**Table of minimum direct gap and mean nearest-neighbour distance, crystals of four elements**

The table lists minimum direct gap and mean nearest-neighbour distance for 13 crystals of four elements, calculated with r2SCAN+rVV10 in VASP. Mean atomic mass follows directly from composition and needs no calculation.

```
crystal              mean atomic mass (u)  minimum direct gap (eV)  mean nearest-neighbour distance (Å)
YPbPI2 (P-6m2)                        116                     1.10                               3.0223
Pb4P2Te2S5 (R-3m)                     100                     0.28                               2.8369
SnPbSeS (P-6m2)                       109                     0.93                               2.6907
HfPt2SnSe8 (P2/m)                     110                     0.99                               2.5598
ScGeSbS4 (R3m)                         53                     0.68                               2.5584
Na2CaH2Cl2 (P4/mmm)                    23                     3.14                               2.5170
AgBiP2Se6 (R-3)                        85                     1.67                               2.3269
AlGaAu2S4 (I-4)                        77                     0.83                               2.3218
KHf2BiO6 (Fm-3m)                       70                     1.39                               2.2107
LaAlPbO4 (I4mm)                        62                     2.77                               2.0913
CaLaAlO4 (I4mm)                        39                     3.85                               2.0513
Ga3In3WO12 (R3)                        49                     3.02                               1.9445
ScGa2BN4 (P3m1)                        31                     2.64                               1.8022
```

Of all entries, YPbPI2 shows the largest mean nearest-neighbour distance (3.0223 Å) and ScGa2BN4 the smallest (1.8022 Å). Crystals with a larger mean nearest-neighbour distance mostly have a higher mean atomic mass as well.

An exception: Na2CaH2Cl2 has a larger mean nearest-neighbour distance than LaAlPbO4 (2.5170 Å, 2.0913 Å), while its mean atomic mass of 23 u is lower than the 62 u of LaAlPbO4. A further case runs against the trend. AlGaAu2S4 has a mean nearest-neighbour distance of 2.3218 Å and a mean atomic mass of 77 u, while ScGeSbS4 has 2.5584 Å and 53 u, so ScGeSbS4 has the larger mean nearest-neighbour distance of the two, yet its mean atomic mass is lower. HfPt2SnSe8 (2.5598 Å) and Na2CaH2Cl2 (2.5170 Å) are close in mean nearest-neighbour distance, yet their mean atomic mass is 110 u and 23 u.